For 7 crystals of two elements we list here the Debye temperature, bulk modulus and density, which were obtained from calculations with PBEsol, carried out in CP2K.

```json
[
  {"crystal": "NbSi2 (P6_222)", "elastic Debye temperature (K)": 688.02, "bulk modulus (GPa)": 188.1, "density (g/cm³)": 5.673},
  {"crystal": "YN (rock salt)", "elastic Debye temperature (K)": 624.96, "bulk modulus (GPa)": 170.7, "density (g/cm³)": 5.897},
  {"crystal": "ZrC (zinc blende)", "elastic Debye temperature (K)": 342.08, "bulk modulus (GPa)": 153.6, "density (g/cm³)": 5.279},
  {"crystal": "HfAl (P4/mmm)", "elastic Debye temperature (K)": 332.63, "bulk modulus (GPa)": 115.0, "density (g/cm³)": 9.218},
  {"crystal": "Al3Cu (Cu3Au type)", "elastic Debye temperature (K)": 414.55, "bulk modulus (GPa)": 97.4, "density (g/cm³)": 4.012},
  {"crystal": "GaAs (wurtzite)", "elastic Debye temperature (K)": 322.13, "bulk modulus (GPa)": 65.8, "density (g/cm³)": 5.170},
  {"crystal": "HgTe (zinc blende)", "elastic Debye temperature (K)": 138.40, "bulk modulus (GPa)": 42.1, "density (g/cm³)": 7.652}
]
```

- The highest bulk modulus in the table belongs to NbSi2 and the lowest to HgTe, the two values being 188.1 GPa and 42.1 GPa.
- The Debye temperature and the bulk modulus tend to go together: where the Debye temperature is higher, the bulk modulus is mostly higher as well.
- Compare Al3Cu and ZrC. Although the Debye temperature of Al3Cu is higher (414.55 K against 342.08 K), its bulk modulus (97.4 GPa) is lower than the 153.6 GPa of ZrC.